The table below lists the ionisation energy, minimum direct gap and electron affinity of 6 films that contain caesium, calculated with LDA in Quantum ESPRESSO. The structures used here are those obtained from a relaxation with r2SCAN.

\begin{tabular}{lrrrrr}
\hline
crystal & crystal structure & film & ionisation energy (eV) & minimum direct gap (eV) & electron affinity (eV) \\
\hline
Cs2ZrI6(111) & Fm-3m & 20.0 Å & 5.789 & 1.8 & 4.0 \\
CsICl2(10-10) & R-3m & 7.2 Å & 6.077 & 2.1 & 4.0 \\
CsCSN(100) & Pnma & 15.9 Å & 5.729 & 4.1 & 1.7 \\
Cs2O(11-20) & R-3m & 8.2 Å & 2.420 & 0.8 & 1.7 \\
CsCN(010) & Amm2 & 8.6 Å & 5.889 & 4.7 & 1.6 \\
CsClO3(11-20) & R3m & 9.5 Å & 6.615 & 5.3 & 1.3 \\
\hline
\end{tabular}

The minimum direct gap and the electron affinity tend to move in opposite directions: where the minimum direct gap is larger, the electron affinity is mostly smaller. The tendency does not hold for CsICl2(10-10) and Cs2O(11-20). Although the minimum direct gap of CsICl2(10-10) is larger (2.1 eV, compared with 0.8 eV), its electron affinity of 4.0 eV is larger than the 1.7 eV of Cs2O(11-20).